Below are 18 crystals that contain boron with their volume per atom and density. We computed them with LDA, using CP2K. Mean atomic masses come from the formulas, not from the calculations.

```
crystal      structure  volume per atom (Å³)  density (g/cm³)  mean atomic mass (u)
In4BSb4As         R-3m                 23.60              7.3                   103
Y6GaPbB2        P4/mmm                 23.39              5.9                    83
Sc3TlB           Pm-3m                 19.21              6.1                    70
Al3B5Sb8            Pm                 20.67              5.6                    69
AlB3Sb4          P-43m                 20.08              5.6                    68
InBAsP          P222_1                 18.37              5.2                    58
B2SbAs              Pm                 15.34              5.9                    55
MoB           I4_1/amd                  9.99              8.9                    53
ScBAs2            P3m1                 17.30              4.9                    51
BSbN2              R3m                 10.54              6.3                    40
B2SbP3            Cmcm                 18.51              3.5                    39
AlBAsN             R3m                 12.04              4.4                    32
Al3GaInBN6          Cm                 10.32              4.8                    30
Cr3B4             Immm                  7.58              6.2                    28
YScB2O6            R-3                 10.49              4.0                    25
Al2GaB3P3N3      P-62m                 14.26              2.8                    24
AlBN2             Pmma                 11.21              2.4                    16
AlB3N4           P-43m                  6.79              3.5                    14
```

In most cases, the crystal with the higher mean atomic mass also has the higher density. InBAsP and Cr3B4 break the trend. With 58 u, the mean atomic mass of InBAsP is higher than the 28 u of Cr3B4. The density of InBAsP is lower, though: 5.2 g/cm³ against 6.2 g/cm³.

InBAsP has heavier atoms but is less dense than Cr3B4. The reason is that its atoms take up more room: 18.37 Å³ per atom against 7.58 Å³. Density is mean atomic mass over volume per atom. A further case is Y6GaPbB2 against MoB. With 83 u, Y6GaPbB2's mean atomic mass is higher than the 53 u of MoB. Even so, Y6GaPbB2's density of 5.9 g/cm³ is lower than the 8.9 g/cm³ of MoB. Why is Y6GaPbB2 less dense than MoB when its atoms are heavier? Its atoms take up more room: 23.39 Å³ per atom against 9.99 Å³. Density is mean atomic mass over volume per atom. Of the crystals, 6 contain nitrogen. Their mean density is 4.0 g/cm³, against 5.8 g/cm³ for the others. Of all crystals here, MoB has the highest density (8.9 g/cm³) and AlBN2 the lowest density (2.4 g/cm³).